All 7 crystals of space group Pmm2 in the table were run through VASP 6.6.1 with PBE to obtain their product of resistivity and mean free path, volume per atom and Fermi velocity.

```
crystal,resistivity × mean free path (×10⁻¹⁶ Ω m²),volume per atom (Å³),mean Fermi velocity (×10⁵ m/s)
GaSbAsN,27.28,20.1,5.316
FeCoPd2,8.82,13.6,2.986
CoNiPt2,7.21,13.5,2.845
CoNiPd2,7.66,13.3,2.804
NiCu2Pt,8.37,12.7,2.709
NiCu2Ir,7.80,12.5,2.414
Co2NiRu,7.21,11.7,2.295
```

Looking down the Fermi velocity column, the values run from 2.295 ×10⁵ m/s for Co2NiRu to 5.316 ×10⁵ m/s for GaSbAsN. Without a single exception, ranking by volume per atom gives the same order as ranking by Fermi velocity.